Crystals of space group Imm2: calculated minimum direct gaps

Listed are 15 crystals of space group Imm2 with their minimum direct gaps, as calculated by PBE in GPAW 26.7.0. Unlike the other values, the mean atomic mass was not calculated but taken from the formula.

| crystal | minimum direct gap (eV) | mean atomic mass (u) |
|---|---|---|
| Ga2In3As2P3 | 0.153 | 73 |
| CsInBrF2 | 3.253 | 73 |
| Si2SnC3 | 1.175 | 35 |
| AlGa2P3 | 1.912 | 43 |
| CsTlBrF2 | 2.550 | 91 |
| Li3SnC2 | 0.828 | 27 |
| Cd2PbSe2S | 1.707 | 104 |
| Sc2AlIn2N5 | 1.416 | 42 |
| CsAlBrF2 | 2.968 | 56 |
| Na2In2SeO3 | 0.467 | 50 |
| MgCd2Se2S | 1.200 | 73 |
| AlB2N3 | 3.258 | 15 |
| CsGaBrF2 | 3.179 | 64 |
| Sc2GaIn2Sb5 | 0.602 | 100 |
| Al3SbAs2 | 1.173 | 59 |

A clear connection between the minimum direct gap and the mean atomic mass is not apparent in these data. The series CsAlBrF2 2.968 eV, CsGaBrF2 3.179 eV, CsInBrF2 3.253 eV, CsTlBrF2 2.550 eV, in which one element is exchanged down its group, shows the minimum direct gap rising at some steps and falling at others.